# Overview of band gaps in crystals that contain gallium

For this table we calculated the band gaps of 14 crystals that contain gallium, using r2SCAN as implemented in VASP. We started from structures that had been relaxed with PBEsol. Mean atomic masses are taken from the formulas and are not part of the calculated output.

| crystal | structure | mean atomic mass (u) | band gap (eV) |
|---|---|---|---|
| Zr2GaTlO6 | Amm2 | 55.3 | 2.2 |
| Ti3Ga2Cu3B | Amm2 | 53.8 | 0.0 |
| Ga3Ge | C2/m | 70.4 | 0.0 |
| Ga4AsN3 | P-43m | 49.5 | 0.0 |
| GaNi4CuSe8 | F-43m | 71.4 | 0.0 |
| Ga2AsN | P-4m2 | 57.1 | 0.0 |
| Sc2AlGaN4 | P4/mmm | 30.3 | 0.8 |
| Al2Ga4P3N3 | Cm | 39.0 | 0.2 |
| GaInN2 | P-4m2 | 53.1 | 0.7 |
| Ga4InSb2As3 | Cm | 86.2 | 0.3 |
| Al2GaIn3As3P3 | Cm | 65.5 | 1.5 |
| GaIn2P3 | I-4m2 | 65.4 | 1.3 |
| GaAl3As4 | Cm | 56.3 | 1.8 |
| Al2Ga3Sb3N2 | Imm2 | 65.6 | 0.0 |

For these crystals, band gap and mean atomic mass vary largely independently of each other.